Films that contain tin and their surface energy and mean nearest-neighbour distance

Here are 18 films that contain tin. The columns show surface energy and mean nearest-neighbour distance. These are calculated values. The method is SevenNet-l3i5, and the program is SevenNet 0.13.0.

```
crystal           crystal structure    film  surface energy (J/m²)  mean nearest-neighbour distance (Å)
Mg2Sn(111)             antifluorite  11.7 Å                  0.361                               2.9049
SnSe(110)                 rock salt  10.5 Å                  0.319                               2.9028
AuSn4(001)                     Ccce   9.8 Å                  0.289                               2.8227
AuSn2Sb2(010)                  Aea2   6.6 Å                  0.108                               2.7563
Mg2Sn2As3(11-20)                R3m   4.1 Å                  0.252                               2.7413
LiAuSn(11-20)              P6_3/mmc   4.7 Å                  0.420                               2.7213
CuAuSn2(001)                   Pnnm   8.6 Å                  0.554                               2.6922
NiPtSn2(010)                   Pnnm  14.2 Å                  0.743                               2.6336
PbSnS2(110)                  P4/mmm   5.9 Å                  0.054                               2.6326
CoRu2Sn(110)                Heusler   8.8 Å                  1.710                               2.6144
CoCu3Sn4(10-10)               P-3m1   3.5 Å                  0.668                               2.5674
Ni3Sn(0001)                P6_3/mmc   8.5 Å                  1.302                               2.5470
TiCo2Sn(110)                Heusler   6.5 Å                  1.307                               2.5284
ZnCdNiSn(11-20)                P3m1   4.2 Å                  0.688                               2.5249
Cd2SiSnP4(100)                  I-4  14.4 Å                  0.650                               2.3715
GeSn2N4(010)                 P2_1/m   5.0 Å                  1.521                               1.9309
GeSnO4(100)                 P-42_1m   9.2 Å                  0.854                               1.9175
SnSiO4(010)                    Cmmm  13.0 Å                  1.131                               1.8615
```

The top value of the surface energy belongs to CoRu2Sn(110): 1.710 J/m². The bottom value belongs to PbSnS2(110): 0.054 J/m². There is an inverse trend here. Where the mean nearest-neighbour distance is larger, the surface energy is mostly lower. Not every pair fits. Mg2Sn(111) has the larger mean nearest-neighbour distance, 2.9049 Å compared with 2.6326 Å for PbSnS2(110). Its surface energy, 0.361 J/m², is higher than the 0.054 J/m² of PbSnS2(110). A further exception follows. For CoRu2Sn(110), the mean nearest-neighbour distance is 2.6144 Å. For Cd2SiSnP4(100), it is 2.3715 Å. So CoRu2Sn(110) has the larger mean nearest-neighbour distance. But the surface energy of CoRu2Sn(110) is higher, at 1.710 J/m² against 0.650 J/m² for Cd2SiSnP4(100). NiPtSn2(010) and CoRu2Sn(110) have nearly the same mean nearest-neighbour distance: 2.6336 Å and 2.6144 Å. Their surface energy differs clearly: 0.743 J/m² and 1.710 J/m². 3 of the crystals contain cobalt. Their mean surface energy is 1.228 J/m². For the others it is 0.616 J/m².